**Notes on volume per atom, transverse speed of sound and linear thermal expansion coefficient at 300 K of crystals of space group P-3m1**

The table below lists the volume per atom, transverse speed of sound and linear thermal expansion coefficient at 300 K of 7 crystals of space group P-3m1, which I calculated with PBEsol in VASP 6.6.1.

| crystal | volume per atom (Å³) | transverse speed of sound (km/s) | linear thermal expansion at 300 K (×10⁻⁶/K) |
|---|---|---|---|
| Hf2TiC2N | 11.220 | 4.303 | 5.6 |
| Ti3Ru2Os | 14.186 | 3.434 | 6.1 |
| Ti3RuOs2 | 14.266 | 3.306 | 5.8 |
| Li2MgAg3 | 16.033 | 1.670 | 27.0 |
| Y3AgIr2 | 20.303 | 2.088 | 10.1 |
| RbAu3Se2 | 28.029 | 0.940 | 34.6 |
| BaMg2Bi2 | 33.296 | 1.932 | 14.4 |

Of all entries, BaMg2Bi2 comes out with the largest volume per atom (33.296 Å³). The smallest volume per atom is that of Hf2TiC2N, at 11.220 Å³. Sorting by transverse speed of sound roughly reverses the order by volume per atom, since higher transverse speeds of sound tend to come with smaller volumes per atom. One pair that does not fit is Y3AgIr2 (transverse speed of sound 2.088 km/s, volume per atom 20.303 Å³) and Li2MgAg3 (transverse speed of sound 1.670 km/s, volume per atom 16.033 Å³). The transverse speed of sound of Y3AgIr2 is higher, and still its volume per atom is larger. Averaged over the 3 crystals that contain titanium, the volume per atom is 13.224 Å³. For the rest it is 24.415 Å³.